## Films that contain cobalt: surface energy and work function

Table lists 15 films that contain cobalt with surface energy and work function, calculated with PBEsol in GPAW.

| crystal | crystal structure | film | surface energy (J/m²) | work function (eV) |
|---|---|---|---|---|
| Fe2CoPd(110) | P4/mmm | 3.8 Å | 2.326 | 4.75 |
| CoPdSn2(10-10) | P-3m1 | 13.6 Å | 1.243 | 4.27 |
| CoAs2(001) | P2_1/c | 8.0 Å | 1.169 | 4.97 |
| CoNiS2(10-10) | P-3m1 | 11.6 Å | 0.620 | 5.35 |
| CaCoAgAs2(100) | I-4m2 | 4.1 Å | 0.673 | 4.64 |
| VCoSi(100) | Pnma | 8.9 Å | 3.453 | 4.89 |
| TiCoSi(100) | Pnma | 9.1 Å | 2.949 | 4.89 |
| CoNiRu(11-20) | P3m1 | 6.4 Å | 2.784 | 4.61 |
| FeCo3(11-20) | P-6m2 | 7.4 Å | 2.743 | 4.37 |
| CoNiB2(010) | Amm2 | 5.7 Å | 3.180 | 5.04 |
| Co2SiGe(001) | P2_1 | 13.5 Å | 2.225 | 4.58 |
| Co2P(001) | Pnma | 13.1 Å | 2.341 | 4.96 |
| CoPdSiGe(001) | P2_1 | 14.1 Å | 1.066 | 4.71 |
| Sc3CoC4(010) | Immm | 10.7 Å | 2.648 | 3.95 |
| NbFeCoSi(110) | F-43m | 4.1 Å | 2.152 | 4.30 |

Work function and surface energy show no consistent trend here. Crystals that contain nickel: 3, mean work function 5.00 eV. All others: mean 4.61 eV. CoNiS2(10-10) has the largest work function in the table, 5.35 eV. Sc3CoC4(010) has the smallest, 3.95 eV.